The table lists the lattice parameter a and density of 11 crystals with the fluorite structure, calculated with RPBE in VASP 6.6.1. The mean atomic mass comes from the formula alone, not from the calculations.

<table>
<tr><th>crystal</th><th>mean atomic mass (u)</th><th>a (Å)</th><th>density (g/cm³)</th></tr>
<tr><td>SrCl2</td><td>53</td><td>7.184</td><td>2.8</td></tr>
<tr><td>CaF2</td><td>26</td><td>5.614</td><td>2.9</td></tr>
<tr><td>BaF2</td><td>58</td><td>6.391</td><td>4.5</td></tr>
<tr><td>CdF2</td><td>50</td><td>5.581</td><td>5.7</td></tr>
<tr><td>ZrO2</td><td>41</td><td>5.149</td><td>6.0</td></tr>
<tr><td>MoAs2</td><td>82</td><td>6.174</td><td>6.9</td></tr>
<tr><td>SnO2</td><td>50</td><td>5.186</td><td>7.2</td></tr>
<tr><td>PbF2</td><td>82</td><td>6.091</td><td>7.2</td></tr>
<tr><td>RhO2</td><td>45</td><td>4.949</td><td>7.4</td></tr>
<tr><td>PbO2</td><td>80</td><td>5.464</td><td>9.7</td></tr>
<tr><td>HfO2</td><td>70</td><td>5.105</td><td>10.5</td></tr>
</table>

The lattice parameter a ranges from 4.949 Å for RhO2 to 7.184 Å for SrCl2. Crystals with a larger lattice parameter a mostly have a lower density. Compare PbF2 with ZrO2: the lattice parameter a is 6.091 Å and 5.149 Å, so PbF2 has the larger lattice parameter a. The density of PbF2 (7.2 g/cm³) is nevertheless higher than that of ZrO2 (6.0 g/cm³).

The volumes from RPBE usually lie slightly above measured values, so the densities lie slightly below them.